### Notes on point defects in crystals that contain aluminium: outward shift of the neighbours, maximum shift of a host atom and defect formation energy

The table below covers 9 point defects in crystals that contain aluminium. Its columns give the outward shift of the neighbours, maximum shift of a host atom and defect formation energy. None of these values was measured. They come from SevenNet-l3i5 calculations in SevenNet.

\begin{tabular}{lrrrrr}
\hline
crystal & crystal structure & defect & mean outward shift of neighbours (Å) & max. shift of a host atom (Å) & defect formation energy (eV) \\
\hline
AlIn4P5 & R3m & P vacancy (site 2 of 5), cell of 29 atoms & -0.331 & 0.447 & 2.01 \\
Al3InO6 & R3 & Al vacancy (site 3 of 3), cell of 39 atoms & 0.203 & 0.265 & 11.42 \\
LuYAl2O6 & Imm2 & Lu vacancy, cell of 39 atoms & 0.235 & 0.257 & 11.97 \\
InAlN2 & I-42d & Al-on-In antisite, cell of 32 atoms & -0.193 & 0.195 & -2.45 \\
Al3GaO6 & R3 & Al vacancy (site 1 of 3), cell of 39 atoms & 0.149 & 0.171 & 11.40 \\
Al2Ga5As5P2 & R3m & As vacancy (site 4 of 5), cell of 41 atoms & -0.104 & 0.137 & 2.60 \\
AlGa2SbAs2 & Imm2 & As vacancy (next to 4 Ga), cell of 29 atoms & -0.045 & 0.098 & 2.54 \\
Al2NiRu & Heusler & Al-on-Ru antisite, cell of 32 atoms & 0.088 & 0.088 & 1.43 \\
Al2GaInN4 & Cm & Al-on-Ga antisite, cell of 32 atoms & -0.052 & 0.066 & -1.88 \\
\hline
\end{tabular}

The Lu vacancy in LuYAl2O6 has the highest defect formation energy in the table, at 11.97 eV. The Al-on-In antisite in InAlN2 has the lowest defect formation energy, at −2.45 eV. Compare the defect formation energy with the outward shift of the neighbours. On the whole, a higher defect formation energy comes with a larger outward shift of the neighbours. The tendency does not always hold. For the As vacancy in Al2Ga5As5P2 the defect formation energy is 2.60 eV, for the Al-on-Ru antisite in Al2NiRu it is 1.43 eV. The outward shift of the neighbours of the As vacancy in Al2Ga5As5P2 is −0.104 Å, which is smaller than the 0.088 Å of the Al-on-Ru antisite in Al2NiRu. The mean defect formation energy is 11.60 eV for the 3 crystals that contain oxygen. It is 0.71 eV for all the others. A note on the defects: they carry no charge, and their energies assume atoms are exchanged with the pure elements.